Ionisation energy and mean nearest-neighbour distance of films that contain cadmium

The table lists the ionisation energy and mean nearest-neighbour distance of 16 films that contain cadmium. All values were calculated with r2SCAN in VASP 6.6.1.

| crystal | crystal structure | film | ionisation energy (eV) | mean nearest-neighbour distance (Å) |
|---|---|---|---|---|
| Be4CdSe2S3(11-20) | R3m | 5.4 Å | 6.431 | 2.117 |
| CdZnS2(11-20) | R3m | 9.9 Å | 6.213 | 2.351 |
| ZnCdSeS(010) | Pmc2_1 | 7.0 Å | 5.984 | 2.403 |
| CdGeAs2(110) | I-42d | 8.4 Å | 5.219 | 2.462 |
| CdHgSeS(11-20) | R3m | 4.3 Å | 5.863 | 2.508 |
| CdCl2(001) | Pnnm | 3.9 Å | 8.228 | 2.525 |
| Cd2SeS(100) | Pmn2_1 | 8.4 Å | 6.129 | 2.525 |
| In4CdP4Se(11-20) | R3m | 6.3 Å | 5.467 | 2.527 |
| CdHgTeS(11-20) | R3m | 4.4 Å | 5.668 | 2.557 |
| MgCd2Te2Se(010) | Cm | 6.7 Å | 5.811 | 2.645 |
| Cd3TeSe2(10-10) | P6_3mc | 11.4 Å | 5.560 | 2.654 |
| Cd5Te4S(11-20) | R3m | 6.8 Å | 5.607 | 2.705 |
| BaCd2P2(11-20) | P-3m1 | 6.7 Å | 3.950 | 2.719 |
| CdTe(10-10) | wurtzite | 15.9 Å | 5.538 | 2.803 |
| CdSb2(100) | Pna2_1 | 22.7 Å | 4.590 | 2.808 |
| KCdSb(100) | P4/nmm | 14.4 Å | 3.330 | 3.111 |

Crystals with a larger mean nearest-neighbour distance tend to have a lower ionisation energy. One exception concerns MgCd2Te2Se(010) and CdGeAs2(110). Of the two, MgCd2Te2Se(010) has the larger mean nearest-neighbour distance, at 2.645 Å compared with 2.462 Å. Its ionisation energy of 5.811 eV is nevertheless higher than the 5.219 eV found for CdGeAs2(110). CdCl2(001) likewise breaks the pattern relative to ZnCdSeS(010). It has the larger mean nearest-neighbour distance of the two, 2.525 Å compared with 2.403 Å. Its ionisation energy is nonetheless higher, 8.228 eV compared with 5.984 eV. With 2.508 Å and 2.525 Å, the mean nearest-neighbour distances of CdHgSeS(11-20) and CdCl2(001) are close. Their ionisation energies of 5.863 eV and 8.228 eV are not.